### Crystals that contain selenium: calculated band gap and net spin moment per atom

The table below lists the band gap and net spin moment per atom of 10 crystals that contain selenium, which I calculated with revPBE in GPAW 26.7.0. Before these calculations, all structures had been relaxed with PBE.

<table>
<tr><th>crystal</th><th>band gap (eV)</th><th>net moment per atom (μB)</th></tr>
<tr><td>MgMnSe2 (Cm)</td><td>1.032</td><td>1.2</td></tr>
<tr><td>NaCrSeS (R3m)</td><td>0.993</td><td>0.8</td></tr>
<tr><td>NaCrSe2 (R-3m)</td><td>0.831</td><td>0.8</td></tr>
<tr><td>Y2MnSe4 (spinel)</td><td>0.635</td><td>0.7</td></tr>
<tr><td>Cr2CdSe4 (spinel)</td><td>0.467</td><td>0.9</td></tr>
<tr><td>CrAgSeS (R3m)</td><td>0.170</td><td>0.8</td></tr>
<tr><td>HfTiV2Se8 (Cmm2)</td><td>0.000</td><td>0.2</td></tr>
<tr><td>Fe2SeS (P2_1/m)</td><td>0.000</td><td>0.0</td></tr>
<tr><td>TaVSe5 (I4mm)</td><td>0.000</td><td>0.1</td></tr>
<tr><td>Hf2TiSe6 (Immm)</td><td>0.000</td><td>0.1</td></tr>
</table>

The net spin moment per atom ranges from 0.0 μB for Fe2SeS to 1.2 μB for MgMnSe2. In general, a larger band gap goes with a larger net spin moment per atom in this set, with some exceptions. An example against the trend: NaCrSeS has a larger band gap than Cr2CdSe4, 0.993 eV compared with 0.467 eV, and still a smaller net spin moment per atom, 0.8 μB compared with 0.9 μB. Crystals that contain chromium (4 of them) average 0.8 μB in net spin moment per atom, while the remaining ones average 0.4 μB.